Summary of minimum direct gap, mean nearest-neighbour distance and ionisation energy in films that contain oxygen

Using VASP 6.6.1 with PBE, we computed the minimum direct gap, mean nearest-neighbour distance and ionisation energy of 14 films that contain oxygen. The table summarizes the results.

```
crystal	crystal structure	film	minimum direct gap (eV)	mean nearest-neighbour distance (Å)	ionisation energy (eV)
HfO2(100)	P4_2/nmc	3.6 Å	3.99	1.99	6.2
SnO2(110)	I-42d	8.3 Å	1.55	1.97	8.0
Y2O3(0001)	R-3c	7.6 Å	2.82	2.16	4.0
HfTiO4(110)	I4_1/amd	7.2 Å	3.01	1.88	7.5
SiO2(100)	–	8 Å, O at the surface	4.58	1.74	8.6
SiSnSeO3(100)	–	9 Å, Se at the surface	0.48	1.91	5.1
Ti2O3(100)	Pnma	3.9 Å	0.56	1.96	4.5
TiO2(001)	P4_2/mnm	4.5 Å	1.41	1.88	5.4
LaLuO3(11-20)	P3m1	3.8 Å	3.06	2.15	4.6
ZrO2(100)	–	9 Å, Zr at the surface	3.04	2.07	5.1
MgO(001)	rock salt	8.5 Å	3.52	2.11	5.2
Tl6TeO6(0001)	R-3	11.2 Å	1.74	2.17	4.3
MgSnO3(0001)	R-3	19.0 Å	2.79	2.04	6.1
Cu3AuSO(11-20)	R3m	6.6 Å	1.04	2.01	5.2
```

In this set, the ionisation energy is highest for SiO2(100) (8.6 eV) and lowest for Y2O3(0001) (4.0 eV). Broadly, a higher ionisation energy goes with a smaller mean nearest-neighbour distance in this set. Despite an ionisation energy of 5.2 eV, higher than the 4.5 eV of Ti2O3(100), MgO(001) has a mean nearest-neighbour distance of 2.11 Å, which is larger than the 1.96 Å of Ti2O3(100).